## Mean nearest-neighbour distances of crystals of space group P4/nmm that contain nitrogen

The table below lists the mean nearest-neighbour distances of 17 crystals of space group P4/nmm that contain nitrogen, calculated with r2SCAN in the unnamed code. The mean atomic mass in the table is not a result of the calculations but follows directly from the formula.

\begin{tabular}{lrr}
\hline
crystal & mean atomic mass (u) & mean nearest-neighbour distance (Å) \\
\hline
Ti2CN & 30.4 & 2.104 \\
InAlN2 & 42.5 & 2.037 \\
ZrNbN2 & 53.0 & 2.196 \\
ScHfN2 & 62.9 & 2.213 \\
GaInN2 & 53.1 & 2.092 \\
ZrWN & 96.4 & 2.217 \\
CaPdBN & 42.8 & 1.842 \\
TiV2N & 40.9 & 2.117 \\
TaNbN & 96.0 & 2.236 \\
ZrRuN & 68.8 & 2.127 \\
ZrMoN2 & 53.8 & 2.195 \\
HfTaN2 & 96.9 & 2.210 \\
TaAlN & 74.0 & 2.308 \\
ZrInN2 & 58.5 & 2.287 \\
TiInN2 & 47.7 & 2.120 \\
ZrHfN2 & 74.4 & 2.248 \\
TaMoN & 97.0 & 2.192 \\
\hline
\end{tabular}

The mean nearest-neighbour distance is largest for TaAlN, where it reaches 2.308 Å, and smallest for CaPdBN, where it comes to 1.842 Å. In most cases, a crystal with a larger mean nearest-neighbour distance also has a higher mean atomic mass, though this should be read as a tendency rather than a strict rule. ZrInN2 is one case that doesn't fit. Its mean nearest-neighbour distance of 2.287 Å is larger than the 2.192 Å of TaMoN. Its mean atomic mass of 58.5 u is lower than the 97.0 u of TaMoN. We see the same kind of departure in TaAlN and HfTaN2. Of the two, TaAlN has the larger mean nearest-neighbour distance, with 2.308 Å against 2.210 Å for HfTaN2, and yet the mean atomic mass of TaAlN, 74.0 u, is lower than that of HfTaN2, 96.9 u. Although the mean nearest-neighbour distance of ZrNbN2, 2.196 Å, is close to that of TaMoN, 2.192 Å, the mean atomic mass of the two is clearly different: 53.0 u against 97.0 u.